# Calculated maximum zone-centre phonon frequency without LO shift, bulk modulus, mean nearest-neighbour distance and Young's modulus for crystals that contain tungsten

This entry records maximum zone-centre phonon frequency without LO shift, bulk modulus, mean nearest-neighbour distance and Young's modulus for 18 crystals that contain tungsten. None of the values are measured: each comes from a MACE-MPA-0 calculation in MACE 0.3.16.

```
crystal     structure  max. phonon at Γ, no LO shift (cm⁻¹)  bulk modulus (GPa)  mean nearest-neighbour distance (Å)  Young's modulus (GPa)
TaW2N3           Amm2                                   520              464.44                                 2.18                  448.5
W3MoC4           Imm2                                   660              458.86                                 2.19                  586.1
W2MoN3         I4/mmm                                   510              397.51                                 2.15                  248.4
V2WC3          I4/mmm                                   640              332.36                                 2.06                  395.9
WSi2           I4/mmm                                   407              311.50                                 2.62                  497.9
Pt2W3Si4         C2/m                                   344              253.60                                 2.57                  217.3
TaW2Si4Ge2         Cm                                   364              227.25                                 2.64                  380.6
HfWC             Pnma                                   554              220.56                                 2.17                  201.0
Ru3WO8           Cmmm                                   606              217.30                                 1.98                  163.6
HfW3Si3Ge          Pm                                   408              198.88                                 2.53                  181.3
ZrWN             P3m1                                   350              197.05                                 2.16                  120.9
ZrWSi4             P2                                   390              196.85                                 2.57                  293.2
TiNi2W         P4/mmm                                   187              196.56                                 2.64                  189.0
IrWO5            Amm2                                   805              159.38                                 1.92                  146.7
WMoO6            Cmmm                                   988              155.16                                 1.93                  229.6
WSeO6          P4/mmm                                   711              128.50                                 1.87                  228.3
WAs2         P6_3/mmc                                   280              118.37                                 2.48                   93.0
Li2ZrWO6           R3                                   878              111.27                                 1.98                  179.6
```

Taken across the table, the crystals with the higher maximum zone-centre phonon frequency without LO shift mostly show the smaller mean nearest-neighbour distance. W3MoC4 goes against this: its maximum zone-centre phonon frequency without LO shift is higher than that of W2MoN3 (660 cm⁻¹ against 510 cm⁻¹), yet its mean nearest-neighbour distance is larger (2.19 Å against 2.15 Å).